The table below lists the density and lattice parameter a of 16 crystals of the CsCl type, calculated with SevenNet-l3i5 in SevenNet. The mean atomic mass is not a calculated quantity but follows directly from the chemical formula.

<table>
<tr><th>crystal</th><th>density (g/cm³)</th><th>mean atomic mass (u)</th><th>a (Å)</th></tr>
<tr><td>LaMg</td><td>4.3</td><td>82</td><td>3.965</td></tr>
<tr><td>LiNi</td><td>5.1</td><td>33</td><td>2.780</td></tr>
<tr><td>YZn</td><td>5.6</td><td>77</td><td>3.583</td></tr>
<tr><td>TiNi</td><td>6.5</td><td>53</td><td>3.003</td></tr>
<tr><td>CoSi</td><td>6.7</td><td>44</td><td>2.783</td></tr>
<tr><td>LiPd</td><td>7.0</td><td>57</td><td>3.002</td></tr>
<tr><td>LuY</td><td>7.0</td><td>132</td><td>3.965</td></tr>
<tr><td>NbCu</td><td>8.5</td><td>78</td><td>3.128</td></tr>
<tr><td>CoGe</td><td>8.8</td><td>66</td><td>2.912</td></tr>
<tr><td>NbRu</td><td>10.0</td><td>97</td><td>3.187</td></tr>
<tr><td>RuGe</td><td>10.3</td><td>87</td><td>3.035</td></tr>
<tr><td>CoRu</td><td>11.1</td><td>80</td><td>2.881</td></tr>
<tr><td>WSi</td><td>12.3</td><td>106</td><td>3.060</td></tr>
<tr><td>ZnAu</td><td>13.4</td><td>131</td><td>3.193</td></tr>
<tr><td>AgW</td><td>14.2</td><td>146</td><td>3.239</td></tr>
<tr><td>AuPt</td><td>19.3</td><td>196</td><td>3.231</td></tr>
</table>

The highest density in the table is that of AuPt, at 19.3 g/cm³, whereas LaMg, at 4.3 g/cm³, has the lowest. The mean atomic mass tends to be higher where the density is higher, although the trend is not strict. One departure from the trend involves CoRu and LuY: CoRu has the higher density of the two (11.1 g/cm³ versus 7.0 g/cm³) but the lower mean atomic mass (80 u versus 132 u). Each atom of LuY occupies more volume than in CoRu (31.2 Å³ against 12.0 Å³). This is the whole reason why LuY is the less dense of the two despite its heavier atoms, since density is the mean atomic mass divided by the volume per atom.